Calculated density of states near the Fermi level and defect formation energy of point defects in crystals that contain gold

We calculated the density of states near the Fermi level and defect formation energy of 17 point defects in crystals that contain gold with PBEsol, using VASP, and the results are given below.

| crystal | crystal structure | defect | DOS within 0.4 eV of the Fermi level (states/eV per atom) | defect formation energy (eV) |
|---|---|---|---|---|
| Au | fcc | N interstitial, cell of 28 atoms | 0.3 | 4.34 |
| Hf2Au | I4/mmm | Hf vacancy, −0.75% biaxial strain in the (001) plane, cell of 26 atoms | 0.6 | 3.44 |
| Cu3Au5 | I4/mmm | N interstitial, cell of 33 atoms | 0.3 | 2.69 |
| ThAu | Cmcm | Au vacancy, +1.5% biaxial strain in the (001) plane, cell of 23 atoms | 1.1 | 2.19 |
| MgAu | CsCl type | Au-on-Mg antisite, cell of 32 atoms | 0.3 | 2.15 |
| InAu3 | Pmmn | In vacancy, cell of 31 atoms | 0.3 | 0.84 |
| In4AuPt | R-3m | Au-on-Pt antisite, cell of 24 atoms | 0.3 | 0.73 |
| Au3Pd | I4/mmm | Pd vacancy, cell of 31 atoms | 0.3 | 0.61 |
| Ag2AuSn | P4/mmm | Sn-on-Au antisite, cell of 32 atoms | 0.3 | 0.56 |
| AuSn2 | Pbca | Sn-on-Au antisite, cell of 24 atoms | 0.4 | 0.55 |
| AuPt7 | Fm-3m | Au vacancy, cell of 31 atoms | 1.3 | 0.50 |
| BeAu | P2_13 | Be-on-Au antisite, cell of 32 atoms | 0.2 | 0.30 |
| La2AuPt3Si4 | Amm2 | N interstitial, cell of 31 atoms | 0.4 | 0.11 |
| AuSn | Cmcm | Au vacancy, −1.5% biaxial strain in the (11-20) plane, cell of 31 atoms | 0.4 | 0.08 |
| TlAuP2 | R3m | Au-on-P antisite (next to 1 Au and 3 Tl), cell of 28 atoms | 0.5 | -0.03 |
| Ag3Au | P-6m2 | Au-on-Ag antisite (next to 12 Ag), cell of 36 atoms | 0.3 | -0.11 |
| CrAu7 | Fm-3m | Au-on-Cr antisite, cell of 32 atoms | 0.3 | -0.70 |

We saw no clear link between the density of states near the Fermi level and the defect formation energy of these crystals. The defect formation energy ranged from -0.70 eV for the Au-on-Cr antisite in CrAu7 to 4.34 eV for the N interstitial in Au.